# A table of transverse speed of sound, longitudinal speed of sound, density and mean nearest-neighbour distance for crystals of two elements

The transverse speed of sound, longitudinal speed of sound, density and mean nearest-neighbour distance given below for 7 crystals of two elements come from calculations with PBE in VASP.

| crystal | structure | transverse speed of sound (km/s) | longitudinal speed of sound (km/s) | density (g/cm³) | mean nearest-neighbour distance (Å) |
|---|---|---|---|---|---|
| MoN | WC type | 4.4 | 8.01 | 8.95 | 2.1875 |
| FeSi | P2_13 | 4.7 | 8.00 | 6.34 | 2.2773 |
| CaF2 | fluorite | 3.5 | 6.48 | 3.09 | 2.3884 |
| Mg7Ti | Fm-3m | 3.3 | 5.93 | 2.07 | 3.1404 |
| PtP2 | C2/c | 3.0 | 5.24 | 8.31 | 2.2715 |
| CdO | wurtzite | 1.7 | 4.34 | 6.24 | 2.2270 |
| Ag3Au | Cu3Au type | 1.5 | 3.40 | 12.15 | 2.9304 |

At one end of the range sits MoN, whose longitudinal speed of sound is 8.01 km/s, and at the other end sits Ag3Au, with 3.40 km/s. There is a general tendency for the longitudinal speed of sound to be higher where the transverse speed of sound is higher. FeSi and MoN go against this tendency: with a transverse speed of sound of 4.7 km/s, FeSi exceeds MoN (4.4 km/s) in this respect, yet its longitudinal speed of sound, 8.00 km/s, is lower than that of MoN, 8.01 km/s.